We calculated the band gaps of 14 crystals that contain oxygen with PBEsol, using VASP 6.6.1. The results are summarized in the table. The structures used here come from an earlier relaxation with LDA. The mean atomic mass is not a result of the calculations. It follows directly from the formula.

\begin{tabular}{lrrr}
\hline
crystal & structure & band gap (eV) & mean atomic mass (u) \\
\hline
WSb2O6 & Aea2 & 1.091 & 58 \\
V2Cd2O7 & C2/m & 2.382 & 40 \\
MoTeO6 & P4/mbm & 0.359 & 40 \\
SiGe2SnO8 & C2/m & 2.214 & 35 \\
LuTi2BiO6 & P4/mmm & 0.000 & 58 \\
ReMoO6 & P42\_12 & 0.000 & 47 \\
Ta2O5 & Pbam & 3.036 & 63 \\
MgTiSnO5 & Cmc2\_1 & 3.096 & 34 \\
TaNb2PbO6 & Amm2 & 0.000 & 67 \\
AlSiGeO6 & P2 & 0.000 & 25 \\
NbSbO4 & Cmmm & 0.189 & 46 \\
Ba2Cu3Cl2O4 & I4/mmm & 0.000 & 55 \\
Ba3TiO5 & I4/mcm & 2.563 & 60 \\
BaLaFe2O6 & Fm-3m & 0.000 & 48 \\
\hline
\end{tabular}

The band gap of Ta2O5, 3.036 eV, is close to the 3.096 eV of MgTiSnO5. Their values of the mean atomic mass are well apart, 63 u and 34 u. The mean atomic mass does not follow the band gap in any clear way across this set.